# Calculated Debye temperature, Young's modulus and mean nearest-neighbour distance for crystals that contain zirconium

We take 7 crystals that contain zirconium and compare their Debye temperature, Young's modulus and mean nearest-neighbour distance, calculated with MACE-MPA-0 using MACE.

```
crystal,elastic Debye temperature (K),Young's modulus (GPa),mean nearest-neighbour distance (Å)
Zr7Co6 (R-3m),303.6,111.24,2.65
ZrWSi4 (P2),541.7,293.19,2.57
Zr2TiNbSi8 (Pmm2),581.3,231.79,2.54
Zr4SeC2S (P-6m2),513.0,247.11,2.44
SrCaZr2O6 (Fm-3m),580.0,215.37,2.26
ZrGeO3 (cubic perovskite),393.6,109.72,2.25
Zr2N2O (I4/mmm),279.1,55.52,2.07
```

As the Debye temperature goes up, the Young's modulus mostly goes up with it. Zr2TiNbSi8 breaks this: its Debye temperature is higher than that of ZrWSi4, 581.3 K against 541.7 K, yet its Young's modulus is lower, 231.79 GPa against 293.19 GPa. Looking at Debye temperature, the range runs from 279.1 K for Zr2N2O up to 581.3 K for Zr2TiNbSi8.